## Crystals with the wurtzite structure: lattice parameter c, density and mean nearest-neighbour distance

Each of the 19 crystals with the wurtzite structure in this table has its lattice parameter c, density and mean nearest-neighbour distance given, calculated with PET-OMat-S in UPET.

```json
[
  {"crystal": "CdTe", "c (Å)": 7.667, "density (g/cm³)": 5.479, "mean nearest-neighbour distance (Å)": 2.8689},
  {"crystal": "LiBr", "c (Å)": 6.756, "density (g/cm³)": 2.819, "mean nearest-neighbour distance (Å)": 2.5505},
  {"crystal": "PtS", "c (Å)": 6.871, "density (g/cm³)": 9.842, "mean nearest-neighbour distance (Å)": 2.3270},
  {"crystal": "FeSe", "c (Å)": 6.498, "density (g/cm³)": 5.218, "mean nearest-neighbour distance (Å)": 2.4059},
  {"crystal": "GaN", "c (Å)": 5.241, "density (g/cm³)": 5.914, "mean nearest-neighbour distance (Å)": 1.9672},
  {"crystal": "CrSe", "c (Å)": 6.777, "density (g/cm³)": 4.428, "mean nearest-neighbour distance (Å)": 2.5159},
  {"crystal": "WAs", "c (Å)": 8.880, "density (g/cm³)": 12.171, "mean nearest-neighbour distance (Å)": 2.5390},
  {"crystal": "BeO", "c (Å)": 4.420, "density (g/cm³)": 2.940, "mean nearest-neighbour distance (Å)": 1.6599},
  {"crystal": "VN", "c (Å)": 5.291, "density (g/cm³)": 4.927, "mean nearest-neighbour distance (Å)": 1.8906},
  {"crystal": "GaAs", "c (Å)": 6.683, "density (g/cm³)": 5.043, "mean nearest-neighbour distance (Å)": 2.4886},
  {"crystal": "AgCl", "c (Å)": 6.851, "density (g/cm³)": 4.304, "mean nearest-neighbour distance (Å)": 2.6131},
  {"crystal": "LiI", "c (Å)": 7.408, "density (g/cm³)": 3.328, "mean nearest-neighbour distance (Å)": 2.7876},
  {"crystal": "BP", "c (Å)": 5.305, "density (g/cm³)": 2.947, "mean nearest-neighbour distance (Å)": 1.9653},
  {"crystal": "GaP", "c (Å)": 6.397, "density (g/cm³)": 3.999, "mean nearest-neighbour distance (Å)": 2.3829},
  {"crystal": "HgTe", "c (Å)": 7.712, "density (g/cm³)": 7.360, "mean nearest-neighbour distance (Å)": 2.8861},
  {"crystal": "BiSb", "c (Å)": 6.636, "density (g/cm³)": 6.639, "mean nearest-neighbour distance (Å)": 2.9897},
  {"crystal": "ZnS", "c (Å)": 6.305, "density (g/cm³)": 4.000, "mean nearest-neighbour distance (Å)": 2.3589},
  {"crystal": "GaSb", "c (Å)": 7.203, "density (g/cm³)": 5.293, "mean nearest-neighbour distance (Å)": 2.6893},
  {"crystal": "BAs", "c (Å)": 5.614, "density (g/cm³)": 5.084, "mean nearest-neighbour distance (Å)": 2.0825}
]
```

Crystals with a larger mean nearest-neighbour distance mostly have a larger lattice parameter c too. Compare BiSb and WAs. The mean nearest-neighbour distance of BiSb is larger, 2.9897 Å against 2.5390 Å, but its lattice parameter c is smaller: 6.636 Å against 8.880 Å. Same mean nearest-neighbour distance within a small margin, 2.5505 Å for LiBr and 2.5390 Å for WAs, but a clear gap in lattice parameter c: 6.756 Å and 8.880 Å.